VASP 6.6.1 calculations at the PBE level gave the formation energy, density of states near the Fermi level and volume per atom of 8 crystals that contain platinum shown in the table.

```
crystal       structure  formation energy (eV/atom)  DOS within 0.2 eV of the Fermi level (states/eV per atom)  volume per atom (Å³)
PtBi2            I4/mmm                     -0.1123                                                        0.5                  25.7
Zn2AuPtGe2         R-3m                     -0.2514                                                        0.3                  18.7
Ni2Pt2RuSi4        P3m1                     -0.2664                                                        0.4                  14.9
LiPt3        Cu3Au type                     -0.4241                                                        0.6                  14.6
MnFePdPt           Pmmm                     -0.1694                                                        1.0                  14.4
Cu3AgPt             R3m                     -0.0070                                                        0.3                  14.1
Fe2NiPt3           P2/m                     -0.1936                                                        1.0                  13.8
Al3Ni3CuPt         P4mm                     -0.5829                                                        0.4                  12.5
```

The values show no clear connection between volume per atom and formation energy. PtBi2 has the largest volume per atom (25.7 Å³) and Al3Ni3CuPt the smallest (12.5 Å³). Separating the 3 crystals that contain nickel from the others gives mean volumes per atom of 13.7 Å³ and 17.5 Å³, respectively.